The table brings together 10 crystals of space group I4/mmm and their density and volume per atom, every figure the result of a calculation with SevenNet-0, run in SevenNet 0.13.0.

```
crystal       density (g/cm³)  volume per atom (Å³)
LuC2                      8.6                12.838
VNi3                      8.4                11.164
EuCo2Ge2                  8.2                16.864
LaNi2P2                   6.8                15.472
BaCo2Ge2                  6.8                19.571
Sr2Ti2Bi2OF2              6.6                20.784
LaFe2P2                   6.5                15.890
HfAl3                     6.3                17.191
SrIn4                     6.0                30.240
Na5Br4Cl                  2.9                26.612
```

The density and the volume per atom pull in opposite directions for most of these crystals, a higher density generally coming with a smaller volume per atom. One pair that breaks the pattern is BaCo2Ge2 and LaFe2P2. Although BaCo2Ge2 has a higher density (6.8 g/cm³, compared with 6.5 g/cm³ for LaFe2P2), its volume per atom is larger (19.571 Å³, compared with 15.890 Å³). The mean atomic mass explains why BaCo2Ge2 beats LaFe2P2 on density despite its larger volume per atom. At 80 u against 63 u, the heavier atoms more than make up for the room they occupy. Of all the crystals here, LuC2 has the highest density, at 8.6 g/cm³, and Na5Br4Cl the lowest density, at 2.9 g/cm³.